The 19 films with (110) faces that contain carbon in the following table were each treated with PET-OMAD-S in UPET, and the table shows the calculated mean nearest-neighbour distance and surface energy.

\begin{tabular}{lrrrr}
\hline
crystal & crystal structure & film & mean nearest-neighbour distance (Å) & surface energy (J/m²) \\
\hline
Mg2C(110) & antifluorite & 15.3 Å & 2.30 & 1.39 \\
Nb2SiC(110) & P4/mmm & 9.7 Å & 2.26 & 0.48 \\
ZrHfC2(110) & P4/mmm & 6.9 Å & 2.26 & 1.87 \\
Hf2CN(110) & P4/mmm & 9.1 Å & 2.21 & 1.65 \\
ZrC(110) & rock salt & 6.7 Å & 2.16 & 3.30 \\
HfTaC2(110) & P4/mmm & 4.5 Å & 2.16 & 1.84 \\
Hf5CN4(110) & I4/m & 10.2 Å & 2.16 & 2.16 \\
HfNbCN(110) & P4/mmm & 4.5 Å & 2.13 & 1.54 \\
HfC(110) & zinc blende & 10.6 Å & 2.12 & 2.00 \\
NbC(110) & rock salt & 6.3 Å & 2.11 & 3.21 \\
Ta2CN(110) & Cmc2\_1 & 4.1 Å & 2.08 & 2.73 \\
TiNbC2(110) & P4/mmm & 4.4 Å & 2.08 & 1.83 \\
HfTi2CN2(110) & I4/mmm & 4.4 Å & 2.06 & 1.49 \\
ZrTi2CN2(110) & I4/mmm & 4.4 Å & 2.06 & 1.40 \\
TaC(110) & zinc blende & 17.0 Å & 2.05 & 2.50 \\
Mo6C5(110) & C2/m & 4.4 Å & 2.01 & 2.39 \\
Si3Ge2C3(110) & Fmm2 & 7.1 Å & 1.94 & 1.71 \\
NaC(110) & I4\_1/acd & 9.5 Å & 1.89 & 0.44 \\
CdCN2(110) & I-42d & 13.8 Å & 1.45 & 0.28 \\
\hline
\end{tabular}

The surface energy and the mean nearest-neighbour distance do not appear to be related in any clear way for these crystals. At the top of the range for surface energy is ZrC(110), with 3.30 J/m². At the bottom is CdCN2(110), with 0.28 J/m².